# Crystals that contain hafnium: band gap, formation energy and mean nearest-neighbour distance

Listed below are 15 crystals that contain hafnium together with their band gap, formation energy and mean nearest-neighbour distance. The values come from r2SCAN+D3(BJ) calculations performed in the unnamed code.

| crystal | structure | band gap (eV) | formation energy (eV/atom) | mean nearest-neighbour distance (Å) |
|---|---|---|---|---|
| Hf2Te3Se | Cm | 0.00 | -1.120 | 2.7728 |
| HfTiSi3Ge | C2 | 0.00 | -0.497 | 2.5873 |
| Hf2TiSe4S2 | C2/m | 0.37 | -1.569 | 2.5535 |
| HfTiSe2S2 | P2/m | 0.27 | -1.574 | 2.5019 |
| HfSn3S8 | P-4m2 | 0.00 | -0.681 | 2.4667 |
| HfTaNb2S8 | C2/m | 0.00 | -1.402 | 2.4663 |
| HfNbCN | C2 | 0.00 | -1.311 | 2.2144 |
| SrHfO3 | P4/mbm | 4.32 | -3.689 | 2.1799 |
| Hf2TiTaN2 | Amm2 | 0.00 | -1.315 | 2.1237 |
| Hf2TiNbN2 | Amm2 | 0.00 | -1.329 | 2.1223 |
| HfTi2CN2 | I4/mmm | 0.00 | -1.666 | 2.1116 |
| KHf2BiO6 | C2/m | 3.38 | -2.722 | 2.0824 |
| Hf3WO8 | P-4m2 | 0.00 | -3.208 | 2.0617 |
| ZrHfNbVO8 | I-4 | 0.83 | -3.270 | 1.9511 |
| HfGeO4 | I4_1/amd | 5.10 | -2.841 | 1.8006 |

The highest formation energy in the table belongs to HfTiSi3Ge (-0.497 eV/atom), and the lowest to SrHfO3 (-3.689 eV/atom). The mean nearest-neighbour distances and formation energies broadly follow each other: where the mean nearest-neighbour distance is larger, the formation energy is mostly higher too. The trend does not hold for Hf2TiSe4S2 and HfNbCN. Although the mean nearest-neighbour distance of Hf2TiSe4S2 is larger (2.5535 Å compared with 2.2144 Å), its formation energy of -1.569 eV/atom is lower than the -1.311 eV/atom of HfNbCN. A further exception is HfTiSe2S2 compared with Hf2TiTaN2: the mean nearest-neighbour distance of HfTiSe2S2 is larger (2.5019 Å against 2.1237 Å), yet its formation energy is lower (-1.574 eV/atom against -1.315 eV/atom). HfNbCN and SrHfO3 have nearly the same mean nearest-neighbour distance (2.2144 Å and 2.1799 Å) but clearly different formation energies (-1.311 eV/atom and -3.689 eV/atom). The 5 crystals that contain oxygen have a mean formation energy of -3.146 eV/atom, compared with -1.246 eV/atom for the others.